### Calculated transverse speed of sound and elastic constant C11 for crystals of two elements

Table lists 14 crystals of two elements with transverse speed of sound and elastic constant C11, calculated with r2SCAN+D4 in VASP 6.6.1.

| crystal | structure | transverse speed of sound (km/s) | C11 (GPa) |
|---|---|---|---|
| BN | zinc blende | 10.8 | 828.44 |
| AlN | zinc blende | 6.4 | 313.91 |
| BeS | zinc blende | 5.4 | 166.93 |
| Al2Au | antifluorite | 2.4 | 165.70 |
| GaP | zinc blende | 3.7 | 144.55 |
| CdS | rock salt | 2.5 | 139.43 |
| BeSe | zinc blende | 3.7 | 136.40 |
| LaBi | rock salt | 2.0 | 126.25 |
| Ga2Au | antifluorite | 0.9 | 101.40 |
| In2Au | antifluorite | 1.5 | 97.49 |
| ZnSe | zinc blende | 2.3 | 90.76 |
| GaSb | zinc blende | 2.4 | 85.19 |
| ZnTe | zinc blende | 2.0 | 70.33 |
| CaCd | CsCl type | 2.2 | 51.49 |

In most rows a higher transverse speed of sound goes with a higher elastic constant C11. GaSb vs LaBi: the transverse speed of sound of GaSb is higher (2.4 km/s vs 2.0 km/s), its elastic constant C11 lower (85.19 GPa vs 126.25 GPa). Contrary to the trend.